For 17 crystals that contain calcium, the table gives the elastic constant C11, Young's modulus and Poisson's ratio as calculated with rigid-ion Morse in LAMMPS.

```
crystal            structure  C11 (GPa)  Young's modulus (GPa)  Poisson's ratio
CaGeO3      cubic perovskite      334.4                  313.3           0.2574
CaTiO3      cubic perovskite      290.4                  263.4           0.2533
CaTi2ZnO6             P4/mmm      283.7                  251.9           0.2552
Ca2TiSnO6              Fm-3m      296.1                  241.4           0.2606
SrCaSn2O6              Fm-3m      300.9                  234.3           0.2514
Ba2CaTi3O9             P-3m1      313.5                  227.7           0.2719
Ba2CaSn3O9             P-3m1      279.2                  226.8           0.2561
CaZn3O4                 R-3m      263.9                  222.4           0.2722
Ca3MgO4               P4/mmm      210.7                  177.5           0.2649
Ca4ZnO5                 I4/m      245.7                  176.5           0.2638
CaZnFe4O8                R3m      278.2                  169.5           0.3441
CaO                rock salt      269.2                  167.2           0.2681
CaZnSn2O6                 R3      268.6                  159.7           0.2958
Ca3TiCoO6               R-3c      180.5                  145.3           0.2861
CaZn2O3               I4/mmm      234.6                  130.9           0.3439
Sr4CaO5                 I4/m      167.6                  114.1           0.2684
CaZn3O4                P-43m      139.7                   56.2           0.4246
```

The highest Poisson's ratio in the table belongs to CaZn3O4 (P-43m), the lowest Poisson's ratio to SrCaSn2O6. In most cases, where the Young's modulus is higher, the Poisson's ratio is lower. CaZnFe4O8 and Sr4CaO5 depart from this pattern. The Young's modulus is higher for CaZnFe4O8 (169.5 GPa) than for Sr4CaO5 (114.1 GPa), yet the Poisson's ratio of CaZnFe4O8, at 0.3441, is higher than the 0.2684 found for Sr4CaO5. The comparison of CaGeO3 with SrCaSn2O6 gives one more exception. The Young's modulus is higher for CaGeO3 (313.3 GPa) than for SrCaSn2O6 (234.3 GPa), whereas CaGeO3's Poisson's ratio of 0.2574 is higher than the 0.2514 found for SrCaSn2O6. A nearly equal Young's modulus, 169.5 GPa for CaZnFe4O8 and 167.2 GPa for CaO, does not mean a similar Poisson's ratio. The values are 0.3441 and 0.2681. Averaged over the 7 crystals that contain zinc, the Poisson's ratio is 0.3142. Over the remaining crystals it is 0.2638.